# Calculated maximum zone-centre phonon frequency without LO shift and volume per atom for crystals that contain mercury

Recorded below are the maximum zone-centre phonon frequency without LO shift and volume per atom of 7 crystals that contain mercury. Every value was calculated with SevenNet-l3i5+D3(BJ) using SevenNet.

```
crystal      structure  max. phonon at Γ, no LO shift (cm⁻¹)  volume per atom (Å³)
MgCd2HgSe4          Cm                                271.53                28.266
MgCd2HgS4           Cm                                329.43                24.660
Mg3HgF8           Pmmm                                590.33                12.737
HgBr2           Cmc2_1                                218.33                31.756
Zn7HgSe2S6          Cm                                328.39                21.070
Cd3HgSe2S2        P3m1                                277.04                27.210
Zn3CdHg2Te6         Cm                                178.79                31.558
```

No crystal in the table exceeds HgBr2 in volume per atom (31.756 Å³), and none falls below Mg3HgF8 (12.737 Å³). The maximum zone-centre phonon frequency without LO shift and the volume per atom broadly run against each other: crystals whose maximum zone-centre phonon frequency without LO shift is higher mostly have a smaller volume per atom. The tendency fails for MgCd2HgS4 relative to Zn7HgSe2S6: the maximum zone-centre phonon frequency without LO shift is higher for MgCd2HgS4 (329.43 cm⁻¹, as against 328.39 cm⁻¹), whereas the volume per atom is larger (24.660 Å³, as against 21.070 Å³). Averaged over the 4 crystals that contain cadmium, the volume per atom is 27.924 Å³, against 21.854 Å³ for the others. Whether all of these crystals can actually be made is not established by calculations of this kind, and some exist only as theoretical structures.